Calculated work function and density of states near the Fermi level for films with (100) faces that contain molybdenum

The table covers 12 films with (100) faces that contain molybdenum. For each one it lists the work function and density of states near the Fermi level, as calculated in SIESTA with PBE. The structures used here had already been relaxed with another method, PBEsol.

| crystal | crystal structure | film | work function (eV) | DOS within 0.2 eV of the Fermi level (states/eV per atom) |
|---|---|---|---|---|
| Ta2Mo2CN(100) | I-4m2 | 6.5 Å | 3.7 | 0.755 |
| FeMoSi2(100) | P2_1 | 9.3 Å | 3.6 | 0.797 |
| MoGe2(100) | Pnma | 12.6 Å | 4.6 | 0.478 |
| MoO2(100) | rutile | 4.6 Å | 4.2 | 0.722 |
| NiPtMo(100) | Imm2 | 6.7 Å | 4.4 | 1.103 |
| MoP2(100) | C2/m | 11.1 Å | 4.6 | 0.378 |
| RuMoGe2(100) | P2_1 | 14.7 Å | 4.4 | 0.729 |
| WMo(100) | Cmmm | 7.9 Å | 3.4 | 1.285 |
| MoSiGe(100) | Pnma | 9.3 Å | 4.7 | 0.517 |
| TaWMo(100) | I4mm | 9.5 Å | 3.5 | 0.937 |
| TiMo5(100) | P2/m | 10.9 Å | 3.3 | 0.873 |
| WMoSi4(100) | C2/m | 7.8 Å | 4.4 | 0.518 |

Compare density of states near the Fermi level and work function and you find that the higher the density of states near the Fermi level, the smaller the work function, in most but not all cases. NiPtMo(100) and Ta2Mo2CN(100) run against this: NiPtMo(100) has the higher density of states near the Fermi level (1.103 states/eV per atom against 0.755 states/eV per atom), yet its work function is larger (4.4 eV against 3.7 eV).